# Crystals of space group I4/mmm that contain sulfur, calculated elastic constant C33, Poisson's ratio, shear modulus and elastic constant C13

The table below lists the elastic constant C33, Poisson's ratio, shear modulus and elastic constant C13 of 8 crystals of space group I4/mmm that contain sulfur, calculated at the PBEsol level with VASP 6.6.1.

| crystal | C33 (GPa) | Poisson's ratio | shear modulus (GPa) | C13 (GPa) |
|---|---|---|---|---|
| K6SeS2 | 34.4 | 0.2860 | 9.6 | 11.6 |
| Na6SeS2 | 52.5 | 0.2423 | 17.5 | 16.0 |
| TlNi2S2 | 65.1 | 0.3420 | 20.2 | 42.9 |
| TlCu2S2 | 68.3 | 0.3155 | 21.4 | 32.8 |
| Ba2HfSe2S2 | 106.5 | 0.2807 | 30.5 | 26.4 |
| SnPb2SeS2 | 146.1 | 0.2734 | 30.9 | 14.2 |
| Li6SeS2 | 79.8 | 0.1905 | 31.0 | 19.8 |
| Pb5Se3S2 | 142.2 | 0.2657 | 31.1 | 13.2 |

At the top of the range for shear modulus is Pb5Se3S2, with 31.1 GPa. At the bottom is K6SeS2, with 9.6 GPa. On the whole, crystals with a higher elastic constant C33 also have a higher shear modulus. Compare Ba2HfSe2S2 with Li6SeS2: elastic constant C33 106.5 GPa against 79.8 GPa, shear modulus 30.5 GPa against 31.0 GPa. Here the higher elastic constant C33 comes with a lower shear modulus, contrary to the tendency. Where a single element is exchanged for its heavier group neighbour, the shear modulus goes down at each step (Li6SeS2 31.0 GPa, Na6SeS2 17.5 GPa, K6SeS2 9.6 GPa).